Calculated density, Young's modulus and effective hole mass of crystals that contain niobium

For 7 crystals that contain niobium, the table gives the density, Young's modulus and effective hole mass as calculated with PBE in GPAW 26.7.0.

```
crystal            density (g/cm³)  Young's modulus (GPa)  hole mass (mₑ)
Ba2NbBiO6 (Fm-3m)            6.862                 138.72            0.35
NaNbS2 (P6_3/mmc)            4.145                 121.91            0.65
NbAlC2 (P6_3mc)              4.467                 169.28            0.75
NbAg3S4 (P-43m)              4.011                  31.30            0.78
NbCu3S4 (P-43m)              3.996                  60.96            0.83
Na2TaNbO6 (P4/m)             5.653                 254.12            1.70
YNbO4 (P2_1)                 5.584                 181.41            2.01
```

As a tendency, crystals whose density is higher also have a higher Young's modulus. A counterexample is Ba2NbBiO6, whose density of 6.862 g/cm³ is higher than the 5.584 g/cm³ of YNbO4, while its Young's modulus, 138.72 GPa, is lower than the 181.41 GPa found for YNbO4. The 3 crystals that contain sulfur have a mean Young's modulus of 71.39 GPa, the others one of 185.88 GPa.